Table of calculated densities of states near the Fermi level: crystals of two elements

The following table gives the densities of states near the Fermi level of 8 crystals of two elements, as calculated in ABINIT 10.8.3 with PBE. The crystal structures had been relaxed with PBEsol before these calculations were run. The mean atomic mass column follows from the chemical formula and does not depend on the calculations.

| crystal | DOS within 0.2 eV of the Fermi level (states/eV per atom) | mean atomic mass (u) |
|---|---|---|
| HfN (NiAs type) | 0.254 | 96.25 |
| PtSi (Pnma) | 0.222 | 111.58 |
| CoSi2 (fluorite) | 0.339 | 38.37 |
| PtBi (NiAs type) | 0.461 | 202.03 |
| HfN (wurtzite) | 0.706 | 96.25 |
| Si2Sn (I4/mmm) | 0.456 | 58.29 |
| RuO2 (I4_1/amd) | 0.668 | 44.36 |
| HfTi (Pmm2) | 0.887 | 113.18 |

The highest density of states near the Fermi level in the table belongs to HfTi (0.887 states/eV per atom), and the lowest belongs to PtSi (0.222 states/eV per atom). In this table, the mean atomic mass and the density of states near the Fermi level show no clear relation to each other. PtSi and HfTi have nearly the same mean atomic mass (111.58 u and 113.18 u), yet their values of density of states near the Fermi level differ clearly: 0.222 states/eV per atom and 0.887 states/eV per atom. Of the crystals in the table, 3 contain silicon. Their mean density of states near the Fermi level is 0.339 states/eV per atom, while the remaining crystals average 0.595 states/eV per atom.